### Point defects in crystals that contain oxygen: calculated maximum atomic spin moment and gap between filled and empty levels

I ran HSE06 calculations in the unnamed plane-wave code for 14 point defects in crystals that contain oxygen and collected their maximum atomic spin moment and gap between filled and empty levels in the table below. Before these calculations, all structures had been relaxed with r2SCAN.

| crystal | crystal structure | defect | max. spin moment of an atom (μB) | gap between filled and empty levels (eV) |
|---|---|---|---|---|
| CaV2O5 | Pmmn | Fe-doped, cell of 32 atoms | 3.866 | 1.74 |
| MgBe3O4 | I-42m | Ga-doped, cell of 64 atoms | 0.137 | 1.07 |
| Mg2Zn3O5 | Imm2 | Ag-doped, cell of 30 atoms | 0.376 | 1.22 |
| HfTiPb2O6 | I4mm | In-doped, cell of 40 atoms | 0.185 | 1.34 |
| InGaZnO4 | R3m | Mn-doped, cell of 49 atoms | 3.616 | 2.39 |
| Mg2HfGeO6 | R3 | Al-doped, cell of 40 atoms | 0.172 | 0.32 |
| In2Si2O7 | Fd-3m | Zn-doped, cell of 44 atoms | 0.159 | 0.00 |
| CrPb2O5 | C2/m | Cr-on-Pb antisite (5-fold site), cell of 32 atoms | 2.388 | 1.96 |
| GeO2 | Pbcn | V-doped, cell of 24 atoms | 0.852 | 2.82 |
| Ta3VO10 | Amm2 | Hf-doped, cell of 42 atoms | 0.261 | 0.96 |
| CaO2 | C2/c | Na-doped, cell of 54 atoms | 0.157 | 0.26 |
| PbO2 | Pbcn | Al-doped, cell of 24 atoms | 0.493 | 0.65 |
| SiO2 | Ibam | Ga-doped, cell of 54 atoms | 0.179 | 0.38 |
| LaNbO4 | I4_1/a | Ru-doped, cell of 48 atoms | 0.542 | 1.84 |

In general, a larger gap between filled and empty levels goes with a larger maximum atomic spin moment in this set, with some exceptions. One exception is Ga-doped MgBe3O4: its gap between filled and empty levels is larger than that of Al-doped Mg2HfGeO6 (1.07 eV against 0.32 eV), yet its maximum atomic spin moment is smaller (0.137 μB against 0.172 μB). The gap between filled and empty levels ranges from 0.00 eV for Zn-doped In2Si2O7 to 2.82 eV for V-doped GeO2.